**Calculated band gap, minimum optical phonon frequency and maximum zone-centre phonon frequency without LO shift for crystals of space group Pmn2_1 that contain germanium**

We have now calculated the band gap, minimum optical phonon frequency and maximum zone-centre phonon frequency without LO shift for 7 crystals of space group Pmn2_1 that contain germanium, using PBE in VASP, and the results are collected in the table.

| crystal | band gap (eV) | min. optical phonon at Γ (cm⁻¹) | max. phonon at Γ, no LO shift (cm⁻¹) |
|---|---|---|---|
| NiPdSiGe | 0.0 | 93.97 | 327.2 |
| Ni2SiGe | 0.0 | 119.13 | 379.3 |
| Si2Ge3Sn | 0.2 | 56.77 | 444.4 |
| Si3Ge | 0.4 | 77.51 | 481.0 |
| ZrGeO4 | 1.8 | 110.70 | 759.7 |
| TiGeO4 | 1.6 | 68.91 | 775.7 |
| SiGeO4 | 2.6 | 176.88 | 868.7 |

On the whole, the maximum zone-centre phonon frequency without LO shift follows the band gap upward, although some crystals may not fit the trend. The trend does not hold for ZrGeO4 compared with TiGeO4. With 1.8 eV against 1.6 eV, ZrGeO4 has the larger band gap, but its maximum zone-centre phonon frequency without LO shift of 759.7 cm⁻¹ is lower than that of TiGeO4, which is 775.7 cm⁻¹. Splitting the table, we find a mean band gap of 2.0 eV for the 3 crystals that contain oxygen and 0.2 eV for the others.